This table covers 8 films that contain aluminium. The surface energy, density of states near the Fermi level and work function shown for each were computed with PBE, and the runs were done in GPAW.

```
crystal         crystal structure    film  surface energy (J/m²)  DOS within 0.2 eV of the Fermi level (states/eV per atom)  work function (eV)
TaAlRu2(110)               P4/mmm   6.6 Å                    2.4                                                       0.76                 4.6
Al2Ga(001)                   Immm  17.4 Å                    0.9                                                       0.46                 4.2
AlIn2P3(10-10)              P-3m1   9.9 Å                    0.5                                                       0.26                 4.4
LaMgAlAu(110)               F-43m  10.2 Å                    0.8                                                       0.69                 3.4
Al3Ir(11-20)             P6_3/mmc   4.3 Å                    1.3                                                       0.34                 4.6
Al2AsP(11-20)                R-3m  16.4 Å                    0.8                                                       0.36                 4.7
TaAl(11-20)               WC type   4.4 Å                    1.9                                                       0.72                 3.9
Al4Ni3(001)                  C2/m   4.6 Å                    1.3                                                       0.64                 4.4
```

The surface energy and the density of states near the Fermi level tend to move in the same direction here, so crystals with a higher surface energy generally have a higher density of states near the Fermi level. One exception is Al3Ir(11-20), with a surface energy of 1.3 J/m² and a density of states near the Fermi level of 0.34 states/eV per atom, compared with LaMgAlAu(110), with a surface energy of 0.8 J/m² and a density of states near the Fermi level of 0.69 states/eV per atom. Its surface energy is higher, but its density of states near the Fermi level is lower. In this table, TaAlRu2(110) has the highest density of states near the Fermi level, at 0.76 states/eV per atom, and AlIn2P3(10-10) the lowest, at 0.26 states/eV per atom.